**Sheets that contain gallium and their layer spacing, interlayer binding energy, mean nearest-neighbour distance and band gap**

The table below lists the layer spacing, interlayer binding energy, mean nearest-neighbour distance and band gap of 9 sheets that contain gallium. All values were calculated with PBE+D3(BJ) in GPAW.

```
crystal,form,layer spacing (Å),binding energy of the two layers (J/m²),mean nearest-neighbour distance (Å),band gap (eV)
GaS,"turned 180°, S over S",8.345,0.187,2.356,2.240
GaInSe2,"turned 180°, Se over Se",8.867,0.195,2.571,1.260
GaInTe2,"turned 180°, Te over Te",9.393,0.183,2.690,1.130
Ga2TeSe,"parallel, Te over Ga",8.129,0.297,2.518,0.938
GaSbSe2S,"parallel, Se over Se",9.069,0.357,2.626,0.496
GaInTeSe,"turned 180°, Te over a hollow",8.239,0.309,2.643,1.006
GaTlTeSe,"turned 180°, Te over Se",9.117,0.199,2.655,0.000
Ga2SeS,"parallel, Se over Ga",7.854,0.284,2.419,1.676
GaInS2,"parallel, S over Ga",7.924,0.282,2.447,1.474
```

Crystals with a larger band gap generally had a smaller mean nearest-neighbour distance. This did not hold for GaInTe2 and GaSbSe2S. The band gap of GaInTe2, 1.130 eV, exceeded that of GaSbSe2S, 0.496 eV, but the mean nearest-neighbour distance of GaInTe2 was larger, at 2.690 Å against 2.626 Å. Among these crystals, GaTlTeSe had the smallest band gap (0.000 eV) and GaS the largest (2.240 eV). The 6 crystals that contain selenium had a mean band gap of 0.896 eV, against 1.615 eV for the others.